Calculated maximum zone-centre phonon frequency without LO shift, lattice parameter a and minimum optical phonon frequency for crystals of space group Pmmn that contain tin

The table below covers 7 crystals of space group Pmmn that contain tin. Its columns give the maximum zone-centre phonon frequency without LO shift, lattice parameter a and minimum optical phonon frequency. None of these values was measured. They come from PET-OMat-S calculations in UPET.

```
crystal	max. phonon at Γ, no LO shift (cm⁻¹)	a (Å)	min. optical phonon at Γ (cm⁻¹)
Cu2SnBi	202.7	4.1476	38
CoCu2Sn	234.2	4.2940	67
NiCu2Sn	225.4	4.3172	84
SnPbTeS	162.6	4.3670	-42
Cu2AuSn	184.7	4.4096	40
CuAg2Sn	154.7	4.6707	17
Ag2PdSn	161.4	4.7658	40
```

Of all crystals here, Ag2PdSn has the largest lattice parameter a: 4.7658 Å. Cu2SnBi has the smallest lattice parameter a: 4.1476 Å. Crystals with a higher maximum zone-centre phonon frequency without LO shift tend to have a smaller lattice parameter a. Compare CoCu2Sn with Cu2SnBi. The maximum zone-centre phonon frequency without LO shift is 234.2 cm⁻¹ for CoCu2Sn and 202.7 cm⁻¹ for Cu2SnBi. By the tendency, you would expect the opposite of what we find: the lattice parameter a of CoCu2Sn is larger, 4.2940 Å against 4.1476 Å. How should we read a negative phonon frequency? By convention it marks an imaginary frequency. So a negative entry in this table means the structure is unstable in its present form.